Crystals of space group I-4 and their Poisson's ratio, elastic constant C44 and longitudinal speed of sound

Listed here are 10 crystals of space group I-4 together with their Poisson's ratio, elastic constant C44 and longitudinal speed of sound, each value having been calculated at the PBE level in the unnamed plane-wave code.

\begin{tabular}{lrrr}
\hline
crystal & Poisson's ratio & C44 (GPa) & longitudinal speed of sound (km/s) \\
\hline
ScPO4 & 0.354 & 19 & 6.2 \\
ZrHfSiGeO8 & 0.318 & 69 & 7.1 \\
Hf2SiGeO8 & 0.315 & 72 & 6.6 \\
AuPS4 & 0.281 & 18 & 3.1 \\
Mg2SiSnN4 & 0.272 & 121 & 7.7 \\
GaInHgTe4 & 0.259 & 19 & 2.6 \\
ZnIn2Se4 & 0.255 & 22 & 3.2 \\
Ga2HgSe4 & 0.254 & 26 & 3.1 \\
ZnAlInSe4 & 0.253 & 25 & 3.6 \\
SiGeO4 & 0.166 & 24 & 4.6 \\
\hline
\end{tabular}

- A higher elastic constant C44 is usually accompanied by a higher longitudinal speed of sound in this table.
- Not every crystal fits. Ga2HgSe4 has a higher elastic constant C44 than ScPO4 (26 GPa against 19 GPa), but a lower longitudinal speed of sound (3.1 km/s against 6.2 km/s).
- The extremes of the longitudinal speed of sound in this set are Mg2SiSnN4, at 7.7 km/s, and GaInHgTe4, at 2.6 km/s, the former being the highest and the latter the lowest.
- The 4 crystals that contain silicon have a mean longitudinal speed of sound of 6.5 km/s, compared with 3.6 km/s for the others.